### Band gaps of crystals with the wurtzite structure

I calculated the band gaps of 14 crystals with the wurtzite structure with HSE06, using the unnamed code, and the table lists the results. I did not calculate the mean atomic mass: it follows from the formula alone.

| crystal | mean atomic mass (u) | band gap (eV) |
|---|---|---|
| InAs | 94.87 | 0.39 |
| InN | 64.41 | 0.71 |
| SiGe | 50.36 | 0.97 |
| CdSe | 95.69 | 1.55 |
| CdS | 72.23 | 2.19 |
| CuI | 95.22 | 2.62 |
| AlP | 28.98 | 2.66 |
| GaN | 41.87 | 3.20 |
| MgTe | 75.95 | 3.32 |
| MgSe | 51.64 | 3.62 |
| MgS | 28.18 | 4.54 |
| MgO | 20.15 | 5.16 |
| AlN | 20.49 | 5.63 |
| BeO | 12.51 | 9.64 |

I find the largest band gap for BeO and the smallest for InAs, at 9.64 eV and 0.39 eV respectively. Where one crystal has a larger band gap than another, its mean atomic mass is usually lower. The mean atomic mass of CuI is higher than that of InN (95.22 u against 64.41 u), even though CuI has the larger band gap (2.62 eV against 0.71 eV). CuI and AlP have nearly the same band gap, 2.62 eV and 2.66 eV, but clearly different mean atomic masses: 95.22 u and 28.98 u.